Listed below are the volume per atom and density of 9 crystals that contain rhenium, as calculated with PBEsol in CP2K 2026.2. No calculation is involved in the mean atomic mass. It is fixed by the formula.

```
crystal  structure  volume per atom (Å³)  mean atomic mass (u)  density (g/cm³)
Cr3Re       P4/mmm                12.122                 85.55           11.719
RuRe2B2     P4/mbm                10.693                 99.02           15.377
CsReO4    I4_1/amd                21.448                 63.85            4.944
ReW2O9       P-3m1                13.403                 58.16            7.205
FeRe2B2     P4/mbm                 9.817                 89.98           15.219
OsRe2B2     P4/mbm                10.838                116.85           17.904
ZrRe2     P6_3/mmc                17.047                154.55           15.055
Al2Re     P6_3/mmc                16.316                 80.06            8.148
TiRe2     P6_3/mmc                15.883                140.10           14.646
```

Crystals with a higher density mostly have a higher mean atomic mass as well. RuRe2B2 and ZrRe2 go against this tendency. With a density of 15.377 g/cm³, RuRe2B2 is above ZrRe2 (15.055 g/cm³), while the mean atomic mass of RuRe2B2, 99.02 u, is lower than that of ZrRe2, 154.55 u. A further case that runs against the tendency: FeRe2B2 has a higher density than TiRe2 (15.219 g/cm³ and 14.646 g/cm³), and still its mean atomic mass is lower, at 89.98 u compared with 140.10 u for TiRe2. The density of TiRe2 is lower than that of FeRe2B2, despite its heavier atoms. Its atoms take up more room (15.883 Å³ against 9.817 Å³ per atom), and since density is mean atomic mass divided by volume per atom, this is what decides it. Splitting the table helps here: the 3 crystals that contain boron have an average density of 16.167 g/cm³, the other crystals one of 10.286 g/cm³.